I calculated the formation energy, maximum atomic spin moment, density and band gap of 6 crystals of space group Pm that contain chlorine with PBE+D3(BJ), using GPAW, and the table lists the results.

| crystal | formation energy (eV/atom) | max. spin moment of an atom (μB) | density (g/cm³) | band gap (eV) |
|---|---|---|---|---|
| VBiAs2Cl2 | -0.3802 | 1.669 | 5.614 | 0.0 |
| ZrVAs2Cl2 | -0.7554 | 0.969 | 4.809 | 0.0 |
| Ti2I3Cl3 | -1.4146 | 0.103 | 4.117 | 0.0 |
| Ti2I2BrCl3 | -1.4700 | 0.036 | 3.905 | 0.0 |
| Ti2IBr2Cl3 | -1.5314 | 0.107 | 3.776 | 0.0 |
| Ti2Br3Cl3 | -1.5918 | 0.117 | 3.605 | 0.0 |

The density ranges from 3.605 g/cm³ for Ti2Br3Cl3 to 5.614 g/cm³ for VBiAs2Cl2. I find no exception: each crystal holds the same place whether I rank by density or by formation energy. The 3 crystals that contain bromine have a mean density of 3.762 g/cm³. The others average 4.847 g/cm³.